On the density of states near the Fermi level and volume per atom of crystals of space group P-6m2

In this table you will find 7 crystals of space group P-6m2. I computed their density of states near the Fermi level and volume per atom with PBEsol, running GPAW 26.7.0. The mean atomic mass is taken from the formula, so it is not a calculated result like the rest of the table.

```
crystal    DOS within 0.2 eV of the Fermi level (states/eV per atom)  mean atomic mass (u)  volume per atom (Å³)
Zr3Hf                                                          0.977                   113                 22.22
AgAu2Sb                                                        0.435                   156                 21.36
Zr4AlPb                                                        0.831                   100                 21.01
Ca2Cu2AsP                                                      0.155                    52                 18.73
Pt4GePb                                                        0.573                   177                 16.58
Sc2TiAgN4                                                      0.202                    38                 12.73
Nb4WC2N3                                                       0.346                    62                 10.64
```

The density of states near the Fermi level ranges from 0.155 states/eV per atom for Ca2Cu2AsP up to 0.977 states/eV per atom for Zr3Hf. Broadly, I see mean atomic mass and density of states near the Fermi level rising and falling together here, in the sense that a higher mean atomic mass tends to come with a higher density of states near the Fermi level. Compare AgAu2Sb and Zr4AlPb. The mean atomic mass is 156 u for AgAu2Sb and 100 u for Zr4AlPb, the density of states near the Fermi level 0.435 states/eV per atom and 0.831 states/eV per atom. Here the crystal with the higher mean atomic mass has the lower density of states near the Fermi level, contrary to the trend.